The table below gives the volume per atom, density and density of states near the Fermi level of 9 crystals of space group Pmm2, calculated with r2SCAN in VASP. The column for mean atomic mass needs no calculation, since the formula determines it.

```
crystal,volume per atom (Å³),density (g/cm³),mean atomic mass (u),DOS within 0.2 eV of the Fermi level (states/eV per atom)
Ti3NbSi4,15.115,4.79,43.6,0.44
Sc2ZrNbAg4,19.089,7.67,88.2,0.96
Ni3Cu3Si2,10.971,8.00,52.9,0.47
HgPbTeS,30.415,7.75,141.9,0.04
Ta2WMoP4,15.097,10.53,95.7,0.43
Si5Pb3,26.817,5.90,95.3,0.21
In3Sb,27.718,6.98,116.6,0.38
ZrTi2NiSi4,14.946,4.97,44.7,0.61
TiTa2NbSi4,15.576,8.20,76.9,0.41
```

At 0.96 states/eV per atom, the density of states near the Fermi level of Sc2ZrNbAg4 is the highest in the set. At the other end is HgPbTeS, with 0.04 states/eV per atom. Crystals with a higher density of states near the Fermi level tend to have a smaller volume per atom. Compare Sc2ZrNbAg4 with Ta2WMoP4: the density of states near the Fermi level is 0.96 states/eV per atom for Sc2ZrNbAg4 and 0.43 states/eV per atom for Ta2WMoP4, so Sc2ZrNbAg4 has the higher density of states near the Fermi level. Its volume per atom, however, is larger, 19.089 Å³ against 15.097 Å³. The 3 crystals that contain niobium have a mean density of states near the Fermi level of 0.60 states/eV per atom, while the others have a mean of 0.36 states/eV per atom.